We calculated the minimum direct gaps of 18 crystals that contain oxygen with HSE06@PBE, using GPAW 26.7.0, and collected the results in the table below. Relaxation of the structures was done separately, with PBE. Mean atomic masses were taken from the formulas rather than calculated.

| crystal | structure | mean atomic mass (u) | minimum direct gap (eV) |
|---|---|---|---|
| Zr2HfO6 | C2 | 51 | 6.16 |
| KSrCO3F | P-6m2 | 29 | 5.85 |
| LaAlO3 | Imma | 43 | 5.67 |
| Sr2TaInO6 | C2/m | 57 | 5.64 |
| Y3TaO7 | Cmcm | 51 | 5.48 |
| BaZr2PbO6 | I-42m | 62 | 5.10 |
| Sn3PO4F3 | R3 | 46 | 5.02 |
| GeO2 | P6_222 | 35 | 4.89 |
| Y3NbO7 | Cmmm | 43 | 4.72 |
| GeO2 | I4/mmm | 35 | 4.53 |
| ZrSO | P2_13 | 46 | 4.48 |
| CaSnBi2O6 | R-3 | 67 | 3.99 |
| YAl2BiO6 | I-42m | 45 | 3.98 |
| GaHO2 | Pa-3 | 26 | 3.97 |
| GaBiO3 | P6_3/mmc | 65 | 2.97 |
| CdHBrO | P6_3mc | 52 | 2.67 |
| Ca2In2O5 | Ima2 | 43 | 2.26 |
| Zn2CdSnO4 | Pm | 53 | 1.95 |

Of all entries, Zr2HfO6 has the largest minimum direct gap (6.16 eV) and Zn2CdSnO4 the smallest minimum direct gap (1.95 eV). There is no obvious link between the mean atomic mass and the minimum direct gap here.